Calculated band gap and electron affinity of sheets that contain indium

We used GPAW with PBE0@PBE to calculate the band gap and electron affinity of 6 sheets that contain indium. The table shows the values. Structural relaxation had been done with PBE+D3(BJ) before these calculations.

```
crystal                             form  band gap (eV)  electron affinity (eV)
Ga5In3Se8                   single layer           3.19                    3.43
In3Se2S                     single layer           3.07                    3.84
InSe                        single layer           3.01                    3.81
In8Te2Se5S                  single layer           2.93                    3.73
InTe                        single layer           2.87                    3.29
InS         turned 180°, S over a hollow           2.70                    4.16
```

InS has the largest electron affinity, at 4.16 eV, and InTe the smallest, at 3.29 eV. Across the table, the band gap does not predict the electron affinity in any clear way. Crystals that contain sulfur (3 of them) have a mean electron affinity of 3.91 eV, compared with 3.51 eV for the others.